Calculations with PBE, run in SIESTA, provide the surface energy and work function of the 12 films with (110) faces that contain silicon in the table below.

<table>
<tr><th>crystal</th><th>crystal structure</th><th>film</th><th>surface energy (J/m²)</th><th>work function (eV)</th></tr>
<tr><td>Pd2SiGe(110)</td><td>P4/mmm</td><td>4.3 Å</td><td>0.744</td><td>4.452</td></tr>
<tr><td>TiVSi2Ge2(110)</td><td>F222</td><td>6.3 Å</td><td>1.562</td><td>4.507</td></tr>
<tr><td>TiSiGe(110)</td><td>F222</td><td>4.3 Å</td><td>1.713</td><td>3.599</td></tr>
<tr><td>ZrTiSi4(110)</td><td>F222</td><td>4.3 Å</td><td>1.821</td><td>3.325</td></tr>
<tr><td>HfCoSi(110)</td><td>half-Heusler</td><td>8.2 Å</td><td>1.830</td><td>3.380</td></tr>
<tr><td>NiMoSi(110)</td><td>half-Heusler</td><td>7.9 Å</td><td>1.835</td><td>4.472</td></tr>
<tr><td>CoMoSi(110)</td><td>half-Heusler</td><td>9.8 Å</td><td>1.971</td><td>4.432</td></tr>
<tr><td>VNiSi(110)</td><td>half-Heusler</td><td>3.9 Å</td><td>2.113</td><td>4.118</td></tr>
<tr><td>W2Si3Ge(110)</td><td>P4mm</td><td>9.2 Å</td><td>2.116</td><td>4.275</td></tr>
<tr><td>TaSi2(110)</td><td>I4/mmm</td><td>9.3 Å</td><td>2.242</td><td>3.874</td></tr>
<tr><td>Fe3Si(110)</td><td>Fm-3m</td><td>7.9 Å</td><td>2.336</td><td>4.553</td></tr>
<tr><td>VCoSi(110)</td><td>half-Heusler</td><td>3.8 Å</td><td>2.662</td><td>4.135</td></tr>
</table>

The smallest work function belongs to ZrTiSi4(110) (3.325 eV), the largest work function to Fe3Si(110) (4.553 eV). We find no clear pattern between the work function and the surface energy in these crystals. Although the work function of Pd2SiGe(110) (4.452 eV) almost equals that of CoMoSi(110) (4.432 eV), their surface energies differ clearly: 0.744 J/m² against 1.971 J/m².